Here are 12 crystals that contain tin with their minimum direct gaps. These values come from vdW-DF-cx calculations run in VASP 6.6.1. The crystal structures were relaxed beforehand with r2SCAN, not with the method used for these values. The mean atomic mass is listed for reference. It is fixed by the composition, not computed.

| crystal | structure | minimum direct gap (eV) | mean atomic mass (u) |
|---|---|---|---|
| Cs2SnF6 | Fm-3m | 5.83 | 55.39 |
| K2SnF6 | Fm-3m | 5.70 | 34.54 |
| Tl2SnF6 | Fm-3m | 4.49 | 71.27 |
| BaSrHfSnO6 | Pmmm | 3.61 | 61.81 |
| SrHfSnPbO6 | Pmmm | 3.48 | 68.80 |
| In2SnF6 | Fm-3m | 3.27 | 51.37 |
| KLaSn2O6 | P4/mmm | 2.08 | 51.14 |
| BaSn2PbO6 | P4/mmm | 1.83 | 67.79 |
| Ge3SnO8 | Pmmm | 1.32 | 38.72 |
| CaAl2SnO6 | R32 | 1.22 | 30.87 |
| TiSn3S8 | R-3m | 0.59 | 55.04 |
| MgSnPb2Te4 | P2/m | 0.42 | 133.48 |

If you sort by minimum direct gap, Cs2SnF6 comes out on top with 5.83 eV and MgSnPb2Te4 at the bottom with 0.42 eV. Sorting by minimum direct gap doesn't put the mean atomic mass values in any recognisable order for this table. If you take the 4 entries that contain fluorine, their minimum direct gap averages 4.82 eV. For the others the average is 1.82 eV.